The 11 crystals of three elements in the table were treated with r2SCAN+SOC in the unnamed plane-wave code, and their density, formation energy and mean nearest-neighbour distance are given as calculated.

```json
[
  {"crystal": "HfTaSi (Fmmm)", "density (g/cm³)": 12.60, "formation energy (eV/atom)": -0.70, "mean nearest-neighbour distance (Å)": 2.65},
  {"crystal": "NbSiC (P4/nmm)", "density (g/cm³)": 6.19, "formation energy (eV/atom)": -0.11, "mean nearest-neighbour distance (Å)": 1.96},
  {"crystal": "Ta2CdMo (Heusler)", "density (g/cm³)": 13.39, "formation energy (eV/atom)": 0.24, "mean nearest-neighbour distance (Å)": 2.84},
  {"crystal": "Ti3WC4 (I4/mmm)", "density (g/cm³)": 7.72, "formation energy (eV/atom)": -0.85, "mean nearest-neighbour distance (Å)": 2.16},
  {"crystal": "CuAg5Sn6 (R-3)", "density (g/cm³)": 8.12, "formation energy (eV/atom)": 0.10, "mean nearest-neighbour distance (Å)": 2.74},
  {"crystal": "Th2AlH4 (I4/mcm)", "density (g/cm³)": 8.68, "formation energy (eV/atom)": -0.51, "mean nearest-neighbour distance (Å)": 2.21},
  {"crystal": "Hf4CN2 (I4/mmm)", "density (g/cm³)": 13.23, "formation energy (eV/atom)": -1.43, "mean nearest-neighbour distance (Å)": 2.24},
  {"crystal": "TiTaMo4 (Cmmm)", "density (g/cm³)": 10.60, "formation energy (eV/atom)": -0.18, "mean nearest-neighbour distance (Å)": 2.71},
  {"crystal": "LuTaS2 (P-6m2)", "density (g/cm³)": 8.36, "formation energy (eV/atom)": -1.14, "mean nearest-neighbour distance (Å)": 2.53},
  {"crystal": "Hf2GaC (P6_3/mmc)", "density (g/cm³)": 11.28, "formation energy (eV/atom)": -0.88, "mean nearest-neighbour distance (Å)": 2.43},
  {"crystal": "Mg6Te5Se (C2/m)", "density (g/cm³)": 4.71, "formation energy (eV/atom)": -1.04, "mean nearest-neighbour distance (Å)": 2.87}
]
```

Among these crystals, the mean nearest-neighbour distance is largest for Mg6Te5Se (2.87 Å) and smallest for NbSiC (1.96 Å). Ranked by mean nearest-neighbour distance, the crystals show no orderly sequence in formation energy. The mean nearest-neighbour distance is 2.84 Å for Ta2CdMo and 2.87 Å for Mg6Te5Se, nearly equal, whereas the formation energy is clearly different at 0.24 eV/atom and −1.04 eV/atom respectively.